So what's in the table: 7 point defects in crystals that contain sulfur, with maximum shift of a host atom, defect formation energy and maximum gap near the Fermi level for each, worked out using PBE+D3(BJ) in SIESTA.

```
crystal	crystal structure	defect	max. shift of a host atom (Å)	defect formation energy (eV)	max. gap near the Fermi level (eV)
SbSI	Pnma	Li interstitial, cell of 25 atoms	0.2	-0.658	1.3
Zn3SeS2	C222_1	Se-on-S antisite (site 2 of 2), cell of 24 atoms	0.1	0.510	1.9
Ga4Te3S	P3m1	Te-on-S antisite, −2% biaxial strain in the (0001) plane, cell of 32 atoms	0.1	0.700	0.4
Sn2Se3S	P3m1	S-on-Sn antisite (next to 6 Se), cell of 24 atoms	0.1	1.707	0.4
Ga2TeS2	I4_1md	Ga interstitial, cell of 31 atoms	0.7	1.834	0.7
Mg3HgSeS3	Pm	Hg vacancy, cell of 31 atoms	0.8	2.526	1.1
Zn6SeS5	P3m1	Se interstitial, cell of 37 atoms	1.1	2.680	1.1
```

Roughly speaking, crystals with a higher defect formation energy tend to have a larger maximum shift of a host atom too. The Te-on-S antisite in Ga4Te3S and the Li interstitial in SbSI don't follow the trend. The defect formation energy of the Te-on-S antisite in Ga4Te3S is 0.700 eV, that of the Li interstitial in SbSI -0.658 eV, yet the Te-on-S antisite in Ga4Te3S has the smaller maximum shift of a host atom: 0.1 Å against 0.2 Å. All defects are taken as neutral. Their energies refer to exchanging atoms with the pure elements.